Table of mean nearest-neighbour distance and density of states near the Fermi level for crystals that contain nickel

For 9 crystals that contain nickel, the mean nearest-neighbour distance and density of states near the Fermi level were calculated with PBEsol using VASP 6.6.1, and the results are given in the following table.

| crystal | structure | mean nearest-neighbour distance (Å) | DOS within 0.2 eV of the Fermi level (states/eV per atom) |
|---|---|---|---|
| Ni6AuHg | P-6m2 | 2.4964 | 1.41 |
| FeNiAu2 | P4/mmm | 2.6707 | 1.33 |
| CaCoNiSi2 | I-4m2 | 2.4195 | 0.73 |
| Ni3Cu3Sb2 | Pmm2 | 2.5797 | 0.52 |
| NiCuAg2Sn2 | Immm | 2.6473 | 0.45 |
| NiRu3Si4 | Pm | 2.3824 | 0.42 |
| NiSe | P4_2/mmc | 2.2963 | 0.40 |
| ZrNi2GeN4 | Cm | 1.8565 | 0.37 |
| CoNiSi4 | R-3m | 2.2905 | 0.18 |

- The highest density of states near the Fermi level in the table was that of Ni6AuHg (1.41 states/eV per atom), and the lowest was that of CoNiSi4 (0.18 states/eV per atom).
- A larger mean nearest-neighbour distance was usually found in the crystals whose density of states near the Fermi level was higher.
- One exception was Ni6AuHg, whose density of states near the Fermi level of 1.41 states/eV per atom was higher than the 0.45 states/eV per atom of NiCuAg2Sn2, while its mean nearest-neighbour distance, 2.4964 Å, was smaller than that of NiCuAg2Sn2, 2.6473 Å.